For 9 crystals that contain silicon we calculated the mean nearest-neighbour distance and formation energy with SevenNet-l3i5, using SevenNet, and the results are collected in the following table. The mean atomic mass simply follows from each formula and does not come from the calculations.

| crystal | structure | mean nearest-neighbour distance (Å) | mean atomic mass (u) | formation energy (eV/atom) |
|---|---|---|---|---|
| CoIrSi2 | Pmc2_1 | 2.331 | 77 | -0.61 |
| Si5GeSn2 | Pm | 2.456 | 56 | 0.13 |
| TiSi2GeSn2C2 | P3m1 | 2.204 | 55 | 0.50 |
| SiGe | wurtzite | 2.417 | 50 | 0.04 |
| Mn3Si | Fm-3m | 2.440 | 48 | -0.36 |
| Si2As2O | Cmc2_1 | 1.974 | 44 | -0.64 |
| Co2NiRuSi8 | P4/mmm | 2.333 | 42 | -0.44 |
| ZrSi2O6 | C222 | 1.667 | 27 | -2.90 |
| Si3GeO8 | P312 | 1.636 | 24 | -2.49 |

On the whole, the mean nearest-neighbour distance goes up with the formation energy: where the formation energy is higher, the mean nearest-neighbour distance tends to be larger too. TiSi2GeSn2C2 and Mn3Si go against this. Although TiSi2GeSn2C2 has the higher formation energy of the two, 0.50 eV/atom against -0.36 eV/atom, its mean nearest-neighbour distance is smaller, 2.204 Å against 2.440 Å.